**Calculated mean nearest-neighbour distance, elastic constant C12 and elastic constant C11 of crystals that contain scandium**

This table holds calculated mean nearest-neighbour distance, elastic constant C12 and elastic constant C11 for 6 crystals that contain scandium. The method is AM05, the program Quantum ESPRESSO.

| crystal | mean nearest-neighbour distance (Å) | C12 (GPa) | C11 (GPa) |
|---|---|---|---|
| ScSe (rock salt) | 2.6988 | 24.1 | 221 |
| LiScRhSb (F-43m) | 2.7538 | 92.2 | 170 |
| ScAs (rock salt) | 2.7074 | 31.5 | 213 |
| ScS (rock salt) | 2.5735 | 29.7 | 267 |
| ScSb (rock salt) | 2.9016 | 22.8 | 170 |
| ScN (rock salt) | 2.2354 | 102.8 | 420 |

The mean nearest-neighbour distance ranges from 2.2354 Å for ScN to 2.9016 Å for ScSb. As a rule, where the elastic constant C11 is higher, the mean nearest-neighbour distance is smaller.